**Computed density of states near the Fermi level and work function of films that contain aluminium**

Below are the density of states near the Fermi level and work function of 14 films that contain aluminium. These were computed, not measured. We used PBEsol as run in Quantum ESPRESSO 7.5. A prior relaxation with PBE supplied the crystal structures.

```
crystal	crystal structure	film	DOS within 0.2 eV of the Fermi level (states/eV per atom)	work function (eV)
AlNi4Si3(001)	–	11 Å, Al at the surface	0.359	4.042
AlNi(110)	CsCl type	4.1 Å	0.740	4.848
Al10Cu3Ru2(101)	–	10 Å, Ru at the surface	0.387	4.666
Al2CuAgAu(001)	–	9 Å, Au at the surface	0.325	4.558
AlPt(110)	P2_13	10.4 Å	0.366	4.664
Al2CuAgPt(001)	–	9 Å, Pt at the surface	0.410	4.700
Al2NiRh(110)	P4/mmm	4.2 Å	0.568	4.867
Al3Fe2(0001)	–	12 Å, Fe at the surface	1.139	4.872
AlCo(110)	–	10 Å, Al at the surface	0.589	4.960
Al2CoRu(110)	Heusler	8.3 Å	0.871	4.849
Al2Cu(101)	–	10 Å, Cu at the surface	0.403	4.591
AlRu(110)	–	8 Å, Al at the surface	0.879	4.776
TaAlRu2(110)	–	8 Å, Ta at the surface	0.797	5.051
AlCu(10-10)	R-3m	6.4 Å	0.321	4.389
```

We saw a tendency in the table. Where the density of states near the Fermi level was higher, the work function was mostly larger too. AlRu(110) went against this. Its density of states near the Fermi level was higher than that of AlCo(110) (0.879 states/eV per atom against 0.589 states/eV per atom). Yet its work function was smaller: 4.776 eV against 4.960 eV. The largest work function belonged to TaAlRu2(110). It came to 5.051 eV. The smallest belonged to AlNi4Si3(001), at 4.042 eV.